# Calculation results for crystals with the Heusler structure, elastic constant C11, elastic constant C12 and formation energy

The table lists the elastic constant C11, elastic constant C12 and formation energy of 15 crystals with the Heusler structure. All values were calculated with SevenNet-l3i5 in SevenNet 0.13.0.

```
crystal,C11 (GPa),C12 (GPa),formation energy (eV/atom)
TiTaFe2,260.4,175.1,-0.344
FeRu2Sn,256.5,210.9,0.030
Co2PtGe,246.6,274.0,-0.094
CoRu2Sn,238.9,212.4,0.114
TaFe2W,228.3,222.1,-0.161
Co2MoSi,222.9,287.2,-0.242
CoCu2Ru,195.3,208.3,0.348
Ni2RuGe,171.8,224.9,0.050
ZrAlCu2,161.3,120.4,-0.367
AuPt2Sn,156.6,184.1,-0.252
Cr2CoPb,142.0,113.7,0.609
GaFe2Ru,134.5,152.3,-0.016
MgScCu2,133.7,78.7,-0.234
Cu2AuSn,92.8,110.6,0.004
MnAg2Sn,85.5,101.2,0.119
```

For Cr2CoPb, the formation energy is 0.609 eV/atom. No other crystal here reaches that. At the other end stands ZrAlCu2, with -0.367 eV/atom. Knowing the formation energy of a crystal in this table says little about its elastic constant C11. The mean formation energy is 0.147 eV/atom for the 5 crystals that contain cobalt. It is -0.117 eV/atom for the remaining ones.